The following table summarises basal-plane lattice thermal conductivity at 300 K and maximum zone-centre phonon frequency without LO shift for 9 crystals that contain selenium. The values were computed in the unnamed plane-wave code at the r2SCAN level.

| crystal | basal-plane lattice thermal conductivity at 300 K (W/(m K)) | max. phonon at Γ, no LO shift (cm⁻¹) |
|---|---|---|
| Mg2Zn3SeS4 (I-4m2) | 16 | 401 |
| MgZn3SeS3 (P3m1) | 15 | 382 |
| AlCd2AgSe4 (I-42m) | 2 | 347 |
| Zn3CdSeS3 (P3m1) | 11 | 338 |
| Zn3Hg3Se2S4 (P3m1) | 2 | 326 |
| Cd2SeS (P3m1) | 8 | 261 |
| MgPb2SeS2 (P-3m1) | 1 | 254 |
| BaSe3 (P-42_1m) | 1 | 254 |
| Cu2AgSbSe4 (I-42m) | 2 | 216 |

For Mg2Zn3SeS4, a maximum zone-centre phonon frequency without LO shift of 401 cm⁻¹ is obtained, the highest in the table. The lowest, 216 cm⁻¹, is obtained for Cu2AgSbSe4. Crystals with a higher maximum zone-centre phonon frequency without LO shift tend to have a higher basal-plane lattice thermal conductivity at 300 K as well, though not without exceptions.

An exception is seen for AlCd2AgSe4 and Cd2SeS: AlCd2AgSe4 has the higher maximum zone-centre phonon frequency without LO shift of the two (347 cm⁻¹ against 261 cm⁻¹), yet its basal-plane lattice thermal conductivity at 300 K is lower (2 W/(m K) against 8 W/(m K)). The 4 crystals that contain zinc have a mean maximum zone-centre phonon frequency without LO shift of 362 cm⁻¹, the others one of 266 cm⁻¹.

Calculations of this kind do not show whether all of these crystals can be made, and some of them exist only on paper.